**Computed distance to the site's neighbours and density of states near the Fermi level: point defects in crystals that contain ruthenium**

For 15 point defects in crystals that contain ruthenium, distance to the site's neighbours and density of states near the Fermi level were calculated with r2SCAN, using VASP 6.6.1.

| crystal | crystal structure | defect | mean distance to neighbours (Å) | DOS within 0.4 eV of the Fermi level (states/eV per atom) |
|---|---|---|---|---|
| Al2PtRu | Heusler | Au-doped, cell of 32 atoms | 2.6431 | 0.4 |
| Al2CuRu | P4/mmm | Cd-doped, cell of 32 atoms | 2.6577 | 0.4 |
| ThRu2B2 | Fddd | 25% Fe | 2.0027 | 0.4 |
| Al6Ni3PtRu2 | P4/mmm | 16.7% Ge | 2.8019 | 0.4 |
| Ir3RuO8 | C2/m | 12.5% N | 1.9329 | 0.4 |
| MnRu2Sb | Heusler | Sc-doped, cell of 32 atoms | 2.7281 | 0.5 |
| ZrRuP | Pnma | 12.5% As | 2.6676 | 0.5 |
| Al4RhRu3 | Im-3m | Ni-doped, cell of 32 atoms | 2.5701 | 0.6 |
| Ru6WMo | P-6m2 | 16.7% Ag | 2.7422 | 0.7 |
| RuO2 | rutile | 25% N | 1.9185 | 0.8 |
| Ru7B3 | P6_3mc | 16.7% C | 2.1136 | 0.8 |
| RhRu7 | P-6m2 | 14.3% Mn | 2.6058 | 0.9 |
| Nb2Co3Ru3 | P-4m2 | 8.33% Au | 2.7193 | 0.9 |
| PtRu5 | Pmmn | 5% Ni | 2.6760 | 1.0 |
| TaNbRu6 | P4/mmm | Ir-doped, cell of 32 atoms | 2.7467 | 1.1 |

No clear trend links the distance to the site's neighbours to the density of states near the Fermi level in these crystals. Of all crystals here, Al6Ni3PtRu2 with 16.7% Ge has the largest distance to the site's neighbours and RuO2 with 25% N the smallest. Sc-doped MnRu2Sb and Nb2Co3Ru3 with 8.33% Au have nearly the same distance to the site's neighbours, 2.7281 Å and 2.7193 Å, but their density of states near the Fermi level differs clearly: 0.5 states/eV per atom against 0.9 states/eV per atom.